Maximum gap near the Fermi level and maximum shift of a host atom of point defects in crystals that contain yttrium

The table below lists the maximum gap near the Fermi level and maximum shift of a host atom of 13 point defects in crystals that contain yttrium. All values were calculated with r2SCAN in VASP.

| crystal | crystal structure | defect | max. gap near the Fermi level (eV) | max. shift of a host atom (Å) |
|---|---|---|---|---|
| Y3ScIn2N6 | Pmmm | N interstitial, cell of 25 atoms | 0.54 | 0.6 |
| YSc2AlN4 | C2/m | Y-on-Al antisite, cell of 32 atoms | 0.66 | 0.2 |
| YSc2InN4 | P2/m | In-on-Y antisite, cell of 32 atoms | 1.38 | 0.0 |
| YScAl2N4 | P2/m | Al-on-Y antisite, cell of 32 atoms | 1.41 | 0.2 |
| Y3AlN4 | P-43m | F interstitial, cell of 33 atoms | 1.89 | 2.1 |
| YTaO4 | P2/c | O vacancy (4-fold site), cell of 23 atoms | 2.43 | 0.1 |
| YTaSi2O8 | I-4m2 | Si vacancy (site 2 of 2), cell of 35 atoms | 2.44 | 0.5 |
| YNbO4 | C2/c | Y vacancy, cell of 23 atoms | 2.61 | 0.3 |
| Y2TaNbO8 | C2 | Y vacancy (site 2 of 2), cell of 23 atoms | 2.67 | 0.3 |
| YVO4 | I4_1/amd | Y vacancy, cell of 35 atoms | 2.88 | 0.1 |
| LuYCl6 | P-6 | O interstitial, cell of 25 atoms | 3.88 | 1.0 |
| Y2ScAlO6 | R-3 | Y vacancy, cell of 39 atoms | 4.55 | 0.3 |
| LuY2ScO6 | R3 | Sc-on-Y antisite (site 1 of 2), cell of 30 atoms | 4.73 | 0.1 |

There is no discernible relation between the maximum shift of a host atom and the maximum gap near the Fermi level in these data. The mean maximum gap near the Fermi level is 1.18 eV for the 5 crystals that contain nitrogen. It is 3.27 eV for all other crystals in the table.